**Computed density of states near the Fermi level and defect formation energy for point defects in crystals that contain titanium**

Calculated values of density of states near the Fermi level and defect formation energy for 7 point defects in crystals that contain titanium are collected in the table. All calculations used PBE and were run in GPAW.

| crystal | crystal structure | defect | DOS within 0.4 eV of the Fermi level (states/eV per atom) | defect formation energy (eV) |
|---|---|---|---|---|
| ZrTiN2 | R-3m | Ti vacancy, cell of 27 atoms | 0.297 | 2.9 |
| TiTa2Si4Ge2 | C2 | Ti-on-Si antisite (next to 5 Si, 2 Ta and 3 Ti), cell of 27 atoms | 0.364 | 1.0 |
| TiAl10Mo | P312 | Ti-on-Al antisite (site 4 of 5), cell of 36 atoms | 0.474 | -0.7 |
| TiWN | P31m | W-on-Ti antisite, cell of 27 atoms | 0.488 | 2.2 |
| ZrTi3Si8 | C222 | Si vacancy (site 1 of 3), cell of 23 atoms | 0.521 | 2.5 |
| TiNbRu2 | Heusler | Nb vacancy, cell of 31 atoms | 0.557 | 1.1 |
| Ti2AlGa | Pmmm | Ga vacancy, cell of 31 atoms | 0.879 | 2.7 |

The density of states near the Fermi level ranges from 0.297 states/eV per atom for the Ti vacancy in ZrTiN2 to 0.879 states/eV per atom for the Ga vacancy in Ti2AlGa. No consistent trend links the defect formation energy to the density of states near the Fermi level here.